This table holds calculated minimum direct gap and density for 9 crystals that contain hafnium. The method was optB88-vdW, run in CP2K.

| crystal | minimum direct gap (eV) | density (g/cm³) |
|---|---|---|
| HfS2 (Pa-3) | 0.627 | 6.6 |
| ZrHfSe4 (P-3m1) | 1.110 | 6.3 |
| HfNiSn (half-Heusler) | 1.120 | 10.2 |
| Hf2Se3S (P3m1) | 1.318 | 7.0 |
| Cs2HfI6 (Fm-3m) | 2.113 | 5.0 |
| HfBrN (Pmmn) | 2.299 | 7.1 |
| HfNCl (Pmmn) | 2.323 | 6.7 |
| Hf3TiO8 (Immm) | 2.481 | 8.2 |
| Sr2HfO4 (I4/mmm) | 4.047 | 6.5 |

The density is highest for HfNiSn and lowest for Cs2HfI6. The values are 10.2 g/cm³ and 5.0 g/cm³. The table shows no clear relation between the minimum direct gap and the density.